# Crystals that contain carbon: minimum direct gaps

The table below holds 10 crystals that contain carbon. Its columns give the minimum direct gaps. The values come from calculations with rSCAN in GPAW. The atomic positions and cells had already been relaxed with PBE. Unlike the other columns, the mean atomic mass is not computed. It is taken from the formula.

| crystal | mean atomic mass (u) | minimum direct gap (eV) |
|---|---|---|
| Li2CO3 (C2/m) | 12.3 | 5.338 |
| SiCO4 (Cmmm) | 17.3 | 2.454 |
| TiCO4 (I4_1/amd) | 20.6 | 2.503 |
| TiSiC2 (R3m) | 25.0 | 1.636 |
| Si5GeC4 (I-4) | 26.1 | 1.351 |
| TiC (zinc blende) | 29.9 | 0.697 |
| GeC (R-3m) | 42.3 | 1.873 |
| HfSiC2 (R3m) | 57.6 | 1.570 |
| SnC (zinc blende) | 65.4 | 0.902 |
| HfC (zinc blende) | 95.3 | 0.584 |

The minimum direct gap and the mean atomic mass tend to move in opposite directions. A larger minimum direct gap mostly comes with a lower mean atomic mass. Compare GeC with Si5GeC4. The minimum direct gap of GeC is larger, 1.873 eV against 1.351 eV. But the mean atomic mass of GeC is higher, 42.3 u against 26.1 u. Li2CO3 has the largest minimum direct gap here, 5.338 eV. HfC has the smallest, 0.584 eV. Consider the 3 crystals that contain oxygen. Their minimum direct gap averages 3.432 eV. For all other crystals, the average is 1.230 eV.